## Indium-doped crystals, calculated change in volume per atom, substitution energy and distance to the site's neighbours

I calculated the change in volume per atom, substitution energy and distance to the site's neighbours for 9 indium-doped crystals with PET-OMAD-S, using UPET, and list the results below.

| crystal | crystal structure | defect | change in volume (%) | substitution energy (eV) | mean distance to neighbours (Å) |
|---|---|---|---|---|---|
| MgZnO2 | P3m1 | In-doped, cell of 36 atoms | 2.43 | 1.1 | 2.10 |
| Si2Ge3Sn | P3m1 | In-doped, cell of 24 atoms | 2.16 | 0.4 | 2.58 |
| Si5Ge7 | P3m1 | In-doped, cell of 36 atoms | 1.69 | 0.8 | 2.54 |
| SiSn | R3m | In-doped, cell of 30 atoms | 1.61 | 0.3 | 2.74 |
| LaIrGe3 | I4mm | In-doped, cell of 25 atoms | 1.60 | 0.7 | 2.59 |
| GaCuSe2 | I-42d | In-doped, cell of 32 atoms | 1.47 | 0.3 | 2.59 |
| Ti3Pd5 | P4/mmm | In-doped, cell of 32 atoms | 1.18 | 0.4 | 2.79 |
| SiGeSn2 | P3m1 | In-doped, cell of 32 atoms | 1.12 | 0.5 | 2.70 |
| SrCd2As2 | P-3m1 | In-doped, cell of 30 atoms | 0.52 | 0.3 | 2.70 |

I find the largest value of distance to the site's neighbours for In-doped Ti3Pd5, 2.79 Å, and the smallest for In-doped MgZnO2, 2.10 Å. I see a general tendency for the distance to the site's neighbours to decrease as the change in volume per atom increases.

In-doped SiSn goes against this. Its change in volume per atom is larger than that of In-doped GaCuSe2 (1.61 % against 1.47 %), yet its distance to the site's neighbours is larger (2.74 Å against 2.59 Å). There is a further exception in my results. For In-doped Ti3Pd5 I obtain a change in volume per atom of 1.18 % and a distance to the site's neighbours of 2.79 Å, whereas for In-doped SrCd2As2 the values are 0.52 % and 2.70 Å. So In-doped Ti3Pd5 has the larger change in volume per atom, yet its distance to the site's neighbours is larger than that of In-doped SrCd2As2.

The defect energies are for neutral defects, with atoms exchanged with the pure elements.